**Calculated volume per atom and density of states near the Fermi level for crystals that contain rhodium**

Listed are 8 crystals that contain rhodium with their volume per atom and density of states near the Fermi level, as calculated in the unnamed code with r2SCAN.

| crystal | volume per atom (Å³) | DOS within 0.2 eV of the Fermi level (states/eV per atom) |
|---|---|---|
| LiYbRhSb (F-43m) | 18.05 | 2.098 |
| Pt3Rh (Cu3Au type) | 14.90 | 1.706 |
| PtRh3 (Cu3Au type) | 14.10 | 1.522 |
| TaRh (P4/nmm) | 16.03 | 0.801 |
| TaRh (P4/mmm) | 15.62 | 0.728 |
| Al3RhRu2 (P4/mmm) | 13.23 | 0.571 |
| Al3Ni2Rh (P4/mmm) | 12.26 | 0.377 |
| Al3RhIr2 (P4/mmm) | 13.33 | 0.207 |

In density of states near the Fermi level, the table spanned 0.207 states/eV per atom (Al3RhIr2) to 2.098 states/eV per atom (LiYbRhSb). On the whole, a higher density of states near the Fermi level went with a larger volume per atom in this table. Against this tendency, Pt3Rh had a higher density of states near the Fermi level than TaRh (P4/nmm) (1.706 states/eV per atom and 0.801 states/eV per atom) but a smaller volume per atom (14.90 Å³ and 16.03 Å³). Another exception was found for PtRh3 and TaRh (P4/mmm). The density of states near the Fermi level of PtRh3 was higher (1.522 states/eV per atom against 0.728 states/eV per atom for TaRh (P4/mmm)), but its volume per atom of 14.10 Å³ was smaller than the 15.62 Å³ of TaRh (P4/mmm). Averaged over the 3 crystals that contain aluminium, the density of states near the Fermi level was 0.385 states/eV per atom. For the rest it was 1.371 states/eV per atom.